## Crystals that contain palladium: mean nearest-neighbour distance and density of states near the Fermi level

Listed here are 9 crystals that contain palladium together with their mean nearest-neighbour distance and density of states near the Fermi level, each value having been calculated at the PBEsol level in VASP.

\begin{tabular}{lrr}
\hline
crystal & mean nearest-neighbour distance (Å) & DOS within 0.2 eV of the Fermi level (states/eV per atom) \\
\hline
CuPdSn2 (Pnnm) & 2.654 & 0.35 \\
Mn3FeNiPd3 (Imm2) & 2.599 & 0.83 \\
NiPd2Si6 (Immm) & 2.377 & 0.29 \\
Au3Pd (I4/mmm) & 2.835 & 0.33 \\
ZrPdSi2 (Pmn2\_1) & 2.561 & 0.27 \\
CaPd5Se (P4/mmm) & 2.610 & 0.37 \\
SrPd2Sb2 (I4/mmm) & 2.826 & 0.37 \\
CaPd2P2 (I4/mmm) & 2.469 & 0.36 \\
Ni3Pd2PtRu2 (Pmm2) & 2.584 & 1.59 \\
\hline
\end{tabular}

Knowing the density of states near the Fermi level of a crystal in the table gives little indication of its mean nearest-neighbour distance. At the upper end of the range of densities of states near the Fermi level stands Ni3Pd2PtRu2 with 1.59 states/eV per atom, and at the lower end ZrPdSi2 with 0.27 states/eV per atom.